**Formation energy and density of states near the Fermi level of crystals of space group P-6m2 that contain molybdenum**

Below are formation energy and density of states near the Fermi level of 12 crystals of space group P-6m2 that contain molybdenum. They come from PBE calculations run in CP2K 2026.2.

| crystal | formation energy (eV/atom) | DOS within 0.2 eV of the Fermi level (states/eV per atom) |
|---|---|---|
| TaWMo2As4 | 0.4627 | 1.054 |
| Ru6WMo | -0.0604 | 1.026 |
| Li2HfMoO4 | -2.1387 | 0.679 |
| Li2ZrMoO4 | -2.1141 | 0.648 |
| W2MoN3 | -0.2777 | 0.544 |
| TiMo3N4 | -0.7355 | 0.457 |
| TaMo4CN4 | -0.5412 | 0.418 |
| La2VMoN4 | -0.7776 | 0.394 |
| TaWMo2C4 | -0.1126 | 0.316 |
| La2TiMoN4 | -0.9678 | 0.263 |
| WMo2C3 | -0.2086 | 0.193 |
| WMoC2 | -0.2198 | 0.177 |

TaWMo2As4 has the highest formation energy in the table, at 0.4627 eV/atom. Li2HfMoO4 has the lowest, at -2.1387 eV/atom. Knowing the density of states near the Fermi level of a crystal here says little about its formation energy. For the 6 crystals that contain tungsten, the mean formation energy is -0.0694 eV/atom. For the rest it is -1.2125 eV/atom.